# Sheets that contain sulfur compared by mean nearest-neighbour distance, energy above the bulk and net spin moment per atom

For 10 sheets that contain sulfur, the mean nearest-neighbour distance, energy above the bulk and net spin moment per atom were calculated in the unnamed code at the rVV10 level and are listed below.

```
crystal             form  mean nearest-neighbour distance (Å)  energy above the bulk (J/m²)  net moment per atom (μB)
CrSBr           2 layers                               2.4513                         0.322                     1.000
MnPS3           2 layers                               2.1720                         0.341                     1.000
Fe2P2Se3S3  single layer                               2.2046                         0.354                     0.772
CrCoS2Br2   single layer                               2.3791                         0.340                     0.505
CrGa2S4     single layer                               2.3289                         0.376                     0.298
NiPS4       single layer                               2.1052                         0.382                     0.166
CoC2S2N2    single layer                               1.4102                         0.305                     0.143
VSnS4       single layer                               2.4440                         0.406                     0.132
VPtSnS6         2 layers                               2.4282                         0.448                     0.111
PtMoSeS3    single layer                               2.4229                         0.412                     0.000
```

- MnPS3 and CrCoS2Br2 have nearly the same energy above the bulk (0.341 J/m² and 0.340 J/m²) but clearly different net spin moments per atom (1.000 μB and 0.505 μB).
- Crystals with a higher energy above the bulk mostly have a smaller net spin moment per atom, though not in every case.
- One exception: Fe2P2Se3S3 has the higher energy above the bulk (0.354 J/m² against 0.305 J/m² for CoC2S2N2), yet its net spin moment per atom (0.772 μB) is larger than that of CoC2S2N2 (0.143 μB).
- For the 3 entries that contain phosphorus, the mean net spin moment per atom comes to 0.646 μB. For the rest it is 0.313 μB.